## Layer spacing, energy above the bulk and mean nearest-neighbour distance of sheets that contain gallium

This table collects calculated values for 17 sheets that contain gallium. The properties shown are layer spacing, energy above the bulk and mean nearest-neighbour distance, and every value comes from PET-OMat-S+D3(BJ) calculations in UPET.

| crystal | form | layer spacing (Å) | energy above the bulk (J/m²) | mean nearest-neighbour distance (Å) |
|---|---|---|---|---|
| Ga2AgSbS5 | 2 layers | 15.86 | 0.30 | 2.3934 |
| GaInSe3 | 2 layers | 9.49 | 0.42 | 2.5102 |
| ScGaS3 | 2 layers | 8.94 | 0.52 | 2.3425 |
| GaIn3Te2Se2 | 2 layers | 8.55 | 0.30 | 2.6568 |
| Ga3In3Te2Se4 | 2 layers | 8.32 | 0.31 | 2.5607 |
| Ga5InTe6 | 2 layers | 8.30 | 0.31 | 2.5935 |
| GaTe | 2 layers | 8.21 | 0.31 | 2.5642 |
| GaIn2Se3 | 2 layers | 8.20 | 0.32 | 2.5832 |
| GaIn3Se3S | 2 layers | 8.16 | 0.32 | 2.5452 |
| Ga2TeSe | 3 layers | 8.06 | 0.32 | 2.5163 |
| Ga3InSe4 | 2 layers | 8.05 | 0.31 | 2.4949 |
| Ga5InSe6 | 2 layers | 8.01 | 0.31 | 2.4841 |
| Ga3SeS2 | 2 layers | 7.80 | 0.28 | 2.3698 |
| Ga2SeS | 4 layers | 7.79 | 0.31 | 2.4121 |
| GaS | 4 layers | 7.68 | 0.30 | 2.3447 |
| GaCuI4 | 2 layers | 6.51 | 0.30 | 2.7264 |
| Li3AlGa2S6 | 2 layers | 5.04 | 0.36 | 2.3240 |

Among these crystals, the mean nearest-neighbour distance is largest for GaCuI4, where it reaches 2.7264 Å. It is smallest for Li3AlGa2S6, at 2.3240 Å. The layer spacing and the mean nearest-neighbour distance show no clear connection in these results.